The longitudinal speed of sound, Debye temperature and shear modulus of crystals of space group C2 that contain germanium

The 8 crystals of space group C2 that contain germanium in the table below are compared by their longitudinal speed of sound, Debye temperature and shear modulus. Every entry is a calculated value, obtained with MACE-MPA-0 as implemented in MACE 0.3.16.

| crystal | longitudinal speed of sound (km/s) | elastic Debye temperature (K) | shear modulus (GPa) |
|---|---|---|---|
| Ta3Si4Ge2 | 6.458 | 507.5 | 142 |
| Ta2NbSi4Ge2 | 6.756 | 523.6 | 134 |
| ZrTa2Si4Ge2 | 6.388 | 491.6 | 116 |
| Si3Ge5Sn2C10 | 7.630 | 623.1 | 102 |
| ZrHf2Si2GeN8 | 6.093 | 455.0 | 66 |
| Si2GeO6 | 5.508 | 485.1 | 38 |
| Zr6HfGeO16 | 5.979 | 360.9 | 37 |
| CaCu2GeSe2S2 | 3.782 | 190.5 | 11 |

Crystals with a higher Debye temperature tend, on the whole, to have a higher shear modulus as well. The tendency does not hold everywhere. For Si3Ge5Sn2C10, the Debye temperature is 623.1 K, above the 507.5 K of Ta3Si4Ge2, but the shear modulus of Si3Ge5Sn2C10, 102 GPa, is lower than that of Ta3Si4Ge2, 142 GPa. The highest shear modulus in the table belongs to Ta3Si4Ge2 (142 GPa), the lowest to CaCu2GeSe2S2 (11 GPa). A mean shear modulus of 131 GPa is found for the 3 entries that contain tantalum, compared with 51 GPa for the rest.

These calculations do not reveal whether each crystal can be made in practice. Some of the structures considered here are purely hypothetical.